## Electron affinity, minimum direct gap and ionisation energy across a set of films that contain antimony

I ran optB88-vdW calculations in SIESTA for 6 films that contain antimony, and the table gives the resulting electron affinity, minimum direct gap and ionisation energy. The geometries came from an earlier relaxation with r2SCAN.

| crystal | crystal structure | film | electron affinity (eV) | minimum direct gap (eV) | ionisation energy (eV) |
|---|---|---|---|---|---|
| LaZnSbO(100) | P4/nmm | 6.3 Å | 2.54 | 0.417 | 2.82 |
| InSb(110) | zinc blende | 11.5 Å | 3.98 | 0.554 | 4.53 |
| Ge2Sb2Te5(010) | Cm | 12.0 Å | 4.09 | 0.584 | 4.60 |
| ZnSnSb2(110) | I-42d | 4.4 Å | 4.29 | 0.816 | 4.85 |
| GaIn3Sb2As2(010) | Cm | 6.6 Å | 4.42 | 0.538 | 4.81 |
| AlGa2Sb3(100) | Imm2 | 6.5 Å | 4.56 | 0.610 | 4.73 |

The smallest minimum direct gap belonged to LaZnSbO(100) (0.417 eV) and the largest minimum direct gap to ZnSnSb2(110) (0.816 eV). Crystals with a higher ionisation energy mostly had a larger minimum direct gap as well.

This did not hold for GaIn3Sb2As2(010) compared with Ge2Sb2Te5(010). With a higher ionisation energy of 4.81 eV against 4.60 eV, GaIn3Sb2As2(010) still had a smaller minimum direct gap, 0.538 eV against 0.584 eV. A close pair in ionisation energy was ZnSnSb2(110) and GaIn3Sb2As2(010), at 4.85 eV and 4.81 eV. Their minimum direct gap was not close at all: 0.816 eV and 0.538 eV.